## Formation energy, elastic constant C11, elastic constant C12 and minimum optical phonon frequency across crystals that contain selenium

The table lists the formation energy, elastic constant C11, elastic constant C12 and minimum optical phonon frequency of 12 crystals that contain selenium, calculated with PET-OMat-S+D3(BJ) in UPET.

\begin{tabular}{lrrrr}
\hline
crystal & formation energy (eV/atom) & C11 (GPa) & C12 (GPa) & min. optical phonon at Γ (cm⁻¹) \\
\hline
HfSe2 (CdI2 type) & -1.3410 & 123.7 & 27.59 & 88.28 \\
Al3Ga5Se8 (P3m1) & -0.5965 & 91.7 & 25.59 & 12.78 \\
ScAsTeSe2 (R3m) & -0.7370 & 88.3 & 29.38 & 53.87 \\
Hf3SeS5 (P3m1) & -1.6448 & 136.0 & 29.31 & 22.97 \\
In8Te3Se3S2 (P3m1) & -0.4128 & 58.0 & 21.75 & 11.36 \\
Al2SeS (P6\_3mc) & -0.7725 & 97.8 & 28.61 & 24.48 \\
HfGeSn3Se5S5 (P3m1) & -0.5996 & 114.9 & 40.69 & 12.47 \\
Cu2SiPbSe4 (I-4) & -0.1950 & 63.0 & 45.22 & 22.55 \\
Cd4Te3Se (P-43m) & -0.3943 & 51.8 & 38.25 & 27.82 \\
LuAgTeSe (R3m) & -0.9659 & 99.2 & 41.12 & 54.41 \\
Zn3CdSe2S2 (P3m1) & -0.6872 & 94.4 & 48.05 & 35.57 \\
ZnCd2Te2Se (P3m1) & -0.4227 & 68.5 & 32.56 & 22.58 \\
\hline
\end{tabular}

Where the elastic constant C11 is higher, the formation energy is usually lower. HfGeSn3Se5S5 and ScAsTeSe2 are an exception. With 114.9 GPa against 88.3 GPa, HfGeSn3Se5S5 has the higher elastic constant C11, yet its formation energy of -0.5996 eV/atom is higher than the -0.7370 eV/atom of ScAsTeSe2.